Each row of the table is one of 10 crystals of four elements. The columns give the effective hole mass, effective electron mass and minimum direct gap. All entries were obtained with WC in SIESTA 5.4.2. The crystal structures had been relaxed with PBEsol before these calculations.

```
crystal,structure,hole mass (mₑ),electron mass (mₑ),minimum direct gap (eV)
Y2ScAlO6,P-6m2,1.4,0.89,3.062
LaIn2AsO6,P-3m1,2.2,1.02,2.162
Sr2ScTaO6,P4/mmm,1.4,0.42,1.404
Sr3HfSnO7,I4mm,1.3,0.44,3.263
Y2ScInN4,R3m,0.4,0.35,1.428
TiSnPb2O6,P4mm,0.7,0.76,2.078
LaYIn2O6,P3m1,6.1,0.31,1.581
Sr3ZrHfO7,I4mm,1.4,0.51,3.410
YAl2InN4,R3m,0.6,0.46,1.842
MgCd4Te2Se3,R3m,0.2,0.07,0.404
```

The effective electron mass and the minimum direct gap tend to rise together. This holds for most, though not necessarily all, entries. An exception appears with LaIn2AsO6 and Sr3ZrHfO7. With 1.02 mₑ, LaIn2AsO6 has the larger effective electron mass, while Sr3ZrHfO7 has 0.51 mₑ. The minimum direct gap of LaIn2AsO6, 2.162 eV, is smaller than the 3.410 eV of Sr3ZrHfO7. The 7 crystals that contain oxygen have a mean minimum direct gap of 2.423 eV. The others have a mean of 1.225 eV. Sorted by minimum direct gap, the table starts with MgCd4Te2Se3 at 0.404 eV. It ends with Sr3ZrHfO7 at 3.410 eV.